## Sommerfeld coefficient and quasiparticle mass enhancement across crystals that contain niobium

For 16 crystals that contain niobium, the Sommerfeld coefficient and quasiparticle mass enhancement were computed at the PBEsol+DMFT level with w2dynamics 1.1.5 on the bands of Quantum ESPRESSO 7.5. The table gives the results. Structures used here come from earlier relaxations with r2SCAN. DMFT describes the paramagnet at 600 K.

```
crystal,structure,Sommerfeld coefficient γ (mJ/(K²·mol of atoms)),mass enhancement
NbW2CN2,Cm,0.862,1.019
Ta2NbWSi4,Pmm2,1.072,1.023
TaNbN2,Pbcm,0.511,1.038
ZrNbC2,P-3m1,0.585,1.040
HfTa2NbN4,Pmm2,1.104,1.044
Nb2Se5,C2/m,0.208,1.048
Zr2Nb4C3,P-3m1,2.071,1.053
Hf2NbN,Cmmm,1.259,1.060
NbIr,P4/mmm,2.000,1.073
NbC,WC type,2.160,1.081
NbGaO2,R-3m,0.740,1.083
NbMoAs4,P2/m,0.983,1.085
NbIn,R-3m,2.004,1.127
Nb2CrMoN2,P4mm,0.785,1.150
SrNbO3,R-3c,0.844,1.224
CaNbO3,R-3c,1.124,1.282
```

The Sommerfeld coefficient spans from 0.208 mJ/(K²·mol of atoms) for Nb2Se5 to 2.160 mJ/(K²·mol of atoms) for NbC. In these data, the quasiparticle mass enhancement does not follow the Sommerfeld coefficient in any clear way. HfTa2NbN4 and CaNbO3 have nearly the same Sommerfeld coefficient, 1.104 mJ/(K²·mol of atoms) and 1.124 mJ/(K²·mol of atoms), but clearly different quasiparticle mass enhancements, 1.044 and 1.282. Some of these crystals exist only on paper, and calculations like these cannot show which of them can be made.